The table below lists the density of states near the Fermi level and defect formation energy of 6 point defects in crystals that contain oxygen, all of which I calculated with LDA in SIESTA.

\begin{tabular}{lrrrr}
\hline
crystal & crystal structure & defect & DOS within 0.4 eV of the Fermi level (states/eV per atom) & defect formation energy (eV) \\
\hline
GaAgO2 & P3m1 & Ga-on-Ag antisite, cell of 36 atoms & 0.080 & -3.16 \\
LiInO & P4/mmm & In vacancy, cell of 23 atoms & 0.203 & 1.37 \\
Ir2RuWO8 & Cmm2 & Ir vacancy (site 2 of 2), cell of 23 atoms & 0.465 & 1.39 \\
BaNbO3 & P6\_3/mmc & Ba vacancy (site 1 of 2), cell of 29 atoms & 0.245 & 4.39 \\
TiIrRu2O8 & Cmm2 & O vacancy (site 3 of 4), cell of 23 atoms & 0.572 & 4.57 \\
Ti2NbVO8 & Cmm2 & Ti vacancy (site 1 of 2), cell of 23 atoms & 0.001 & 6.43 \\
\hline
\end{tabular}

The density of states near the Fermi level ranges from 0.001 states/eV per atom for the Ti vacancy in Ti2NbVO8 to 0.572 states/eV per atom for the O vacancy in TiIrRu2O8. I could not find any clear relation between the defect formation energy and the density of states near the Fermi level in this table. I found that the In vacancy in LiInO and the Ir vacancy in Ir2RuWO8 are very close in defect formation energy, with 1.37 eV and 1.39 eV, while the density of states near the Fermi level is 0.203 states/eV per atom for the first and 0.465 states/eV per atom for the second. I treated the defects as neutral, and the defect energies are given for exchange of atoms with the pure elements.